Calculated band gap and effective hole mass for crystals of three elements

We calculated band gap and effective hole mass for 7 crystals of three elements with revPBE, using SIESTA, and put the results in the table below. The mean atomic mass is fixed by the formula alone and isn't an output of the calculations.

| crystal | band gap (eV) | mean atomic mass (u) | hole mass (mₑ) |
|---|---|---|---|
| AlGa5P6 (Cm) | 1.41 | 46.8 | 0.3 |
| ZnRh2O4 (spinel) | 0.88 | 47.9 | 2.3 |
| SrTiO3 (cubic perovskite) | 1.78 | 36.7 | 1.2 |
| MgRh2O4 (spinel) | 1.08 | 42.0 | 2.7 |
| Al2SbAs (P-4m2) | 0.79 | 62.7 | 0.2 |
| Zr3SiO8 (Immm) | 2.40 | 35.8 | 1.8 |
| Al5Sb3As2 (I-4m2) | 1.11 | 65.0 | 0.2 |

The largest band gap in the table belongs to Zr3SiO8, at 2.40 eV, and the smallest to Al2SbAs, at 0.79 eV. Mean atomic mass and band gap mostly pull in opposite directions in this table. It doesn't hold for Al5Sb3As2 compared with ZnRh2O4. Its mean atomic mass is higher (65.0 u against 47.9 u), yet its band gap, at 1.11 eV, is larger than that of ZnRh2O4, at 0.88 eV.